For 6 crystals that contain tungsten, we calculated the elastic constant C44, density and maximum zone-centre phonon frequency without LO shift. The calculations used LDA and were carried out in VASP 6.6.1.

```
crystal   structure  C44 (GPa)  density (g/cm³)  max. phonon at Γ, no LO shift (cm⁻¹)
NiW          P4/mmm        174            15.91                                   230
WSi2         P6_222        149            10.08                                   425
WO3       ReO3 type         68             7.07                                   603
HfCrW2N2       P4mm        139            15.13                                   654
TiWO4         I-4m2         61             7.73                                   682
W3MoO12      P4/mmm         67             6.42                                  1042
```

The elastic constant C44 spans a range from 61 GPa for TiWO4 to 174 GPa for NiW. Crystals with a higher maximum zone-centre phonon frequency without LO shift tend to have a lower elastic constant C44. HfCrW2N2 and WO3 break the pattern. The maximum zone-centre phonon frequency without LO shift of HfCrW2N2, 654 cm⁻¹, is higher than the 603 cm⁻¹ of WO3. Even so, its elastic constant C44 is higher: 139 GPa against 68 GPa. The mean elastic constant C44 comes to 65 GPa for the 3 crystals that contain oxygen. It comes to 154 GPa for all the others.